### Calculated formation energy and net spin moment per atom for crystals of space group I4/mmm

The formation energy and net spin moment per atom shown here were calculated for 9 crystals of space group I4/mmm with Quantum ESPRESSO 7.5 at the PBEsol level. Mean atomic mass follows from the formula alone and is not a result of the calculations.

```
crystal,formation energy (eV/atom),mean atomic mass (u),net moment per atom (μB)
Fe2CoNi,-0.0016,57.3,1.81
MnAu2,-0.0763,149.6,1.33
MnNi3,-0.0668,57.8,1.14
Al3Fe4,-0.2149,43.5,1.10
Ba2Fe2S2OF2,-2.0511,56.1,0.86
KFe2Sb2,-0.0635,78.9,0.83
Na2NiO2,-1.1227,27.3,0.40
ZrTiNb2O8,-2.8304,37.7,0.03
TiNi,-0.3700,53.3,0.01
```

The net spin moment per atom ranges from 0.01 μB for TiNi to 1.81 μB for Fe2CoNi. Crystals with higher formation energies mostly have larger net spin moments per atom as well.

Compare KFe2Sb2 and MnAu2. With -0.0635 eV/atom, the formation energy of KFe2Sb2 is higher than the -0.0763 eV/atom of MnAu2, yet its net spin moment per atom, 0.83 μB, is smaller than 1.33 μB. The tendency likewise fails for TiNi and Ba2Fe2S2OF2. With -0.3700 eV/atom against -2.0511 eV/atom, TiNi has the higher formation energy, while its net spin moment per atom (0.01 μB) is smaller than that of Ba2Fe2S2OF2 (0.86 μB).